The values in the following table are mean nearest-neighbour distance and density of states near the Fermi level for 9 crystals that contain ruthenium, all computed with PBEsol in SIESTA.

```
crystal    structure  mean nearest-neighbour distance (Å)  DOS within 0.2 eV of the Fermi level (states/eV per atom)
Ta2Ru         I4/mmm                                2.742                                                       0.87
PtRu          P4/mmm                                2.702                                                       1.37
TaAlRu2       P4/mmm                                2.652                                                       0.22
Ru3Mo           Imm2                                2.652                                                       0.85
MnRu       CsCl type                                2.561                                                       0.63
AuRuGe2       Pmn2_1                                2.496                                                       0.46
Nb3RuCN2        I4mm                                2.136                                                       0.57
ScFe2RuO6         R3                                1.951                                                       0.39
Al2RuBiO6         R3                                1.945                                                       0.44
```

Crystals with a larger mean nearest-neighbour distance tend to have a higher density of states near the Fermi level as well, though not in every case. Compare TaAlRu2 and Nb3RuCN2: mean nearest-neighbour distance 2.652 Å and 2.136 Å, density of states near the Fermi level 0.22 states/eV per atom and 0.57 states/eV per atom. Here the crystal with the larger mean nearest-neighbour distance has the lower density of states near the Fermi level, against the trend. PtRu has the highest density of states near the Fermi level here, at 1.37 states/eV per atom, and TaAlRu2 the lowest, at 0.22 states/eV per atom.